Crystals of space group I4/mmm that contain silver: density of states near the Fermi level, lattice parameter c and Fermi velocity

I calculated the density of states near the Fermi level, lattice parameter c and Fermi velocity of 6 crystals of space group I4/mmm that contain silver with AM05, using SIESTA, and put the results in the table below.

| crystal | DOS within 0.2 eV of the Fermi level (states/eV per atom) | c (Å) | mean Fermi velocity (×10⁵ m/s) |
|---|---|---|---|
| LiAg3 | 0.284 | 8.1060 | 11.051 |
| Zr2Ag | 0.612 | 11.8955 | 4.189 |
| Ti2Ag | 0.686 | 11.8242 | 3.284 |
| InAg3 | 0.278 | 8.1529 | 13.253 |
| Al3Ag | 0.334 | 8.0780 | 13.329 |
| Hf2Ag | 0.410 | 11.7619 | 4.758 |

As a rough trend, the entries with a larger lattice parameter c have a lower Fermi velocity. I'd point to Zr2Ag and Ti2Ag as one exception. The lattice parameter c is 11.8955 Å for Zr2Ag and 11.8242 Å for Ti2Ag, while the Fermi velocity is 4.189 ×10⁵ m/s for Zr2Ag and 3.284 ×10⁵ m/s for Ti2Ag, so the Fermi velocity of Zr2Ag is higher despite its larger lattice parameter c. Along Ti2Ag 11.8242 Å, Zr2Ag 11.8955 Å, Hf2Ag 11.7619 Å there is no steady trend in the lattice parameter c, even though only one element moves down the group.